Results for crystals that contain germanium: effective electron mass and band gap

Below are 13 crystals that contain germanium with their effective electron mass and band gap. All values were calculated with WC using GPAW 26.7.0. Before these calculations, all structures had been relaxed with PBEsol.

| crystal | structure | electron mass (mₑ) | band gap (eV) |
|---|---|---|---|
| Si3Ge3N8 | C2 | 0.37 | 3.0 |
| GeSnO4 | I-4m2 | 0.22 | 1.2 |
| Si2GeSnO8 | Cmm2 | 0.30 | 2.2 |
| GeSnS4 | I-4 | 0.35 | 2.0 |
| ZrGeSn2O8 | Pm | 0.27 | 1.4 |
| Ge3SnSe8 | P-4 | 0.34 | 1.3 |
| GeSnO4 | P6_3 | 0.45 | 2.5 |
| CdGeO3 | R-3c | 0.18 | 1.1 |
| Si9Ge2Sn | Cm | 0.26 | 0.3 |
| Si4GeSnO12 | C222 | 1.96 | 3.6 |
| Si2GeSnO8 | Pm | 0.33 | 2.3 |
| Si2GeO6 | C222 | 1.64 | 4.7 |
| HfSiGePbO8 | Imm2 | 0.22 | 0.8 |

On the whole, a larger band gap goes along with a larger effective electron mass in this table. Compare Si2GeSnO8 (Cmm2) with Ge3SnSe8. Although the band gap of Si2GeSnO8 (Cmm2) is larger (2.2 eV against 1.3 eV), its effective electron mass is smaller, at 0.30 mₑ against 0.34 mₑ. The same happens with CdGeO3 and Si9Ge2Sn: CdGeO3 has the larger band gap, 1.1 eV versus 0.3 eV, while its effective electron mass is smaller, 0.18 mₑ versus 0.26 mₑ. At 1.96 mₑ, the effective electron mass of Si4GeSnO12 is the largest effective electron mass here. The smallest effective electron mass is that of CdGeO3, at 0.18 mₑ. As usual with WC, the calculated band gaps are likely smaller than measured ones.